The table below lists maximum atomic spin moment and change in volume per atom for 14 point defects in crystals that contain iron. All values were calculated with PBEsol in VASP.

```json
[
  {"crystal": "Fe2Ni2B3", "crystal structure": "C2/c", "defect": "16.7% P", "max. spin moment of an atom (μB)": 1.34, "change in volume (%)": 4.837},
  {"crystal": "Fe2TeO6", "crystal structure": "P4_2/mnm", "defect": "4.17% P", "max. spin moment of an atom (μB)": 1.70, "change in volume (%)": 4.486},
  {"crystal": "Fe3PO7", "crystal structure": "R3m", "defect": "Cl-doped, cell of 33 atoms", "max. spin moment of an atom (μB)": 4.01, "change in volume (%)": 4.335},
  {"crystal": "Fe3Co4", "crystal structure": "I4mm", "defect": "12.5% Pd", "max. spin moment of an atom (μB)": 2.66, "change in volume (%)": 3.451},
  {"crystal": "Fe2Co3Ni3", "crystal structure": "P4mm", "defect": "25% Ru", "max. spin moment of an atom (μB)": 2.81, "change in volume (%)": 1.525},
  {"crystal": "LaFe4Sb12", "crystal structure": "Im-3", "defect": "12.5% Ru", "max. spin moment of an atom (μB)": 0.32, "change in volume (%)": 1.001},
  {"crystal": "FeB", "crystal structure": "Cmcm", "defect": "8.33% Cr", "max. spin moment of an atom (μB)": 1.40, "change in volume (%)": 0.995},
  {"crystal": "ScFe2", "crystal structure": "P6_3/mmc", "defect": "4.17% Cu", "max. spin moment of an atom (μB)": 1.51, "change in volume (%)": 0.272},
  {"crystal": "Fe2N", "crystal structure": "P-31m", "defect": "5.56% Al", "max. spin moment of an atom (μB)": 1.67, "change in volume (%)": 0.258},
  {"crystal": "MnFeNi6", "crystal structure": "P4/mmm", "defect": "8.33% Li, −2% biaxial strain in the (001) plane", "max. spin moment of an atom (μB)": 3.27, "change in volume (%)": 0.099},
  {"crystal": "LiFeAs", "crystal structure": "P4/nmm", "defect": "12.5% Ga", "max. spin moment of an atom (μB)": 0.53, "change in volume (%)": -0.437},
  {"crystal": "TbYFe4", "crystal structure": "F-43m", "defect": "Hf-doped, cell of 24 atoms", "max. spin moment of an atom (μB)": 5.71, "change in volume (%)": -1.331},
  {"crystal": "Fe3Ni5Pt4", "crystal structure": "Pmmm", "defect": "25% Zn", "max. spin moment of an atom (μB)": 3.00, "change in volume (%)": -1.645},
  {"crystal": "Fe5CuSe6", "crystal structure": "P-3m1", "defect": "16.7% P", "max. spin moment of an atom (μB)": 1.25, "change in volume (%)": -3.887}
]
```

I see no clear relation between maximum atomic spin moment and change in volume per atom in this table. Similar maximum atomic spin moment doesn't mean similar change in volume per atom here. Fe2TeO6 with 4.17% P and Fe2N with 5.56% Al have 1.70 μB and 1.67 μB for the first, and 4.486 % and 0.258 % for the second. For change in volume per atom, Fe2Ni2B3 with 16.7% P is at the top with 4.837 %. Fe5CuSe6 with 16.7% P is at the bottom with -3.887 %.